The unnamed code was used with PBE+D3(BJ) to calculate the outward shift of the neighbours and maximum shift of a host atom of the 15 point defects in crystals that contain hafnium tabulated below.

```
crystal         crystal structure                                                defect  mean outward shift of neighbours (Å)  max. shift of a host atom (Å)
ZrHf2S6                      C2/m                          Hf vacancy, cell of 26 atoms                                −0.036                          0.899
HfSnS4                      P-3m1            S vacancy (next to 3 Sn), cell of 23 atoms                                 0.002                          0.687
ZrHfBr8                        P2            Br vacancy (site 2 of 4), cell of 29 atoms                                 0.655                          0.683
HfTeS                        P3m1            Te vacancy (site 4 of 4), cell of 35 atoms                                 0.297                          0.340
Hf3Se5S                      P3m1            Se vacancy (site 3 of 5), cell of 62 atoms                                 0.330                          0.337
HfTe5                        Cmcm  Te vacancy (next to 1 Hf and 5 Te), cell of 35 atoms                                −0.123                          0.306
Hf3TaTeSe7                   P3m1            Se vacancy (site 1 of 7), cell of 35 atoms                                 0.274                          0.294
HfTiTe4                     P-3m1    Ti-on-Te antisite (next to 3 Hf), cell of 24 atoms                                −0.154                          0.213
HfNbSnS6                     P3m1                          Hf vacancy, cell of 35 atoms                                 0.003                          0.085
ZrHf3Se3S5                     Cm            Se vacancy (site 1 of 3), cell of 23 atoms                                 0.036                          0.060
ZrHf4Ti3S16                 P-3m1            Hf vacancy (site 2 of 2), cell of 23 atoms                                −0.015                          0.035
ZrHfTe2S2                    P3m1                   Hf-on-Zr antisite, cell of 24 atoms                                −0.029                          0.030
HfNb2SnS8                    P3m1             S vacancy (site 2 of 8), cell of 47 atoms                                 0.019                          0.029
Hf3Sn3Te4Se2S6                 P3     S-on-Se antisite (next to 3 Hf), cell of 36 atoms                                −0.028                          0.028
Hf2TeSe2S                    P3m1      S-on-Se antisite (site 1 of 2), cell of 24 atoms                                −0.024                          0.024
```

The largest outward shift of the neighbours in the table belongs to the Br vacancy in ZrHfBr8 (0.655 Å), and the smallest to the Ti-on-Te antisite in HfTiTe4 (−0.154 Å). There is no discernible trend connecting outward shift of the neighbours with maximum shift of a host atom in this set.